### Calculated volume per atom and formation energy of crystals of space group P-6m2

For 13 crystals of space group P-6m2, the volume per atom and formation energy were calculated with MACE-MPA-0 using MACE. The results are collected in the following table.

| crystal | volume per atom (Å³) | formation energy (eV/atom) |
|---|---|---|
| BaPtGe | 27.264 | -0.777 |
| CaPbP | 27.179 | -0.318 |
| Fe2SbTe | 17.668 | 0.030 |
| TiNbAlC | 14.356 | -0.664 |
| Ru3Mo | 14.337 | 0.036 |
| InCuO2 | 13.638 | -0.984 |
| GaInN2 | 13.562 | 0.038 |
| AlCo2Ag | 13.375 | 0.075 |
| TaNbGaCo3 | 13.183 | -0.281 |
| ScGa3N4 | 11.745 | -0.637 |
| Co4NiGe | 11.440 | 0.030 |
| HfTi5N6 | 9.841 | -1.720 |
| CrMo3N4 | 9.616 | -0.409 |

No crystal in the table exceeds the formation energy of AlCo2Ag, which is 0.075 eV/atom, and none falls below that of HfTi5N6, which is -1.720 eV/atom. In this table, the formation energy shows no clear dependence on the volume per atom. The 3 crystals that contain cobalt have a mean formation energy of -0.059 eV/atom, compared with -0.540 eV/atom for the remaining ones. InCuO2 and AlCo2Ag have nearly the same volume per atom (13.638 Å³ and 13.375 Å³), yet their formation energies differ clearly, at -0.984 eV/atom and 0.075 eV/atom.